## Maximum atomic spin moment and gap between filled and empty levels of point defects in crystals that contain oxygen

The table below lists the maximum atomic spin moment and gap between filled and empty levels of 8 point defects in crystals that contain oxygen. All values were calculated with r2SCAN-L in VASP 6.6.1. The crystal structures had been relaxed with HSE06 before these calculations.

| crystal | crystal structure | defect | max. spin moment of an atom (μB) | gap between filled and empty levels (eV) |
|---|---|---|---|---|
| SiO2 | P4_12_12 | Zn-doped, cell of 24 atoms | 0.4 | 0.20 |
| ZrO2 | P2_1/c | Au-doped, cell of 24 atoms | 0.3 | 0.58 |
| LiH3C3N3ClO3 | R3m | H vacancy, cell of 27 atoms | 0.4 | 1.15 |
| MnNiHO3 | Cmc2_1 | Au-doped, cell of 24 atoms | 3.6 | 1.09 |
| Bi2SiO5 | Cmc2_1 | Ti-doped, cell of 32 atoms | 0.9 | 0.68 |
| CdSnO3 | R3c | F interstitial, cell of 41 atoms | 0.5 | 0.49 |
| YVO4 | I4_1/a | P-doped, cell of 24 atoms | 0.3 | 0.75 |
| TiO2 | rutile | Mo-doped, cell of 48 atoms | 1.4 | 0.25 |

In this table, the gap between filled and empty levels and the maximum atomic spin moment show no clear relation.